Longitudinal speed of sound, volume per atom and transverse speed of sound of crystals of space group C2/m, calculated

Scope: 11 crystals of space group C2/m. Quantities: longitudinal speed of sound, volume per atom and transverse speed of sound. All were calculated with PET-OMat-S in UPET.

| crystal | longitudinal speed of sound (km/s) | volume per atom (Å³) | transverse speed of sound (km/s) |
|---|---|---|---|
| Ti5CN4 | 9.691 | 9.7 | 5.68 |
| Y2Sc3InN6 | 7.662 | 12.8 | 4.55 |
| Ta3NbN4 | 6.613 | 10.8 | 3.66 |
| Li3InCo2O6 | 6.005 | 9.2 | 3.21 |
| Hf2Nb4C3 | 5.257 | 14.9 | 2.63 |
| MgAs2O6 | 5.110 | 13.1 | 2.96 |
| Mg3Te2S | 4.777 | 23.7 | 2.78 |
| Nb5Ag3 | 4.506 | 18.2 | 1.95 |
| Cd5PbS6 | 4.063 | 21.9 | 2.20 |
| Ag2GePbS4 | 3.768 | 20.3 | 1.69 |
| Na2GePbS4 | 3.439 | 22.5 | 2.14 |

The trend is positive. Crystals whose longitudinal speed of sound is higher usually show a higher transverse speed of sound. Compare Hf2Nb4C3 and MgAs2O6. Longitudinal speed of sound: 5.257 km/s and 5.110 km/s. Transverse speed of sound: 2.63 km/s and 2.96 km/s. So Hf2Nb4C3 has the higher longitudinal speed of sound but the lower transverse speed of sound.

Grouped by whether they contain nitrogen: mean transverse speed of sound is 4.63 km/s for the 3 that do and 2.44 km/s for those that do not. The transverse speed of sound ranges from 1.69 km/s for Ag2GePbS4 to 5.68 km/s for Ti5CN4.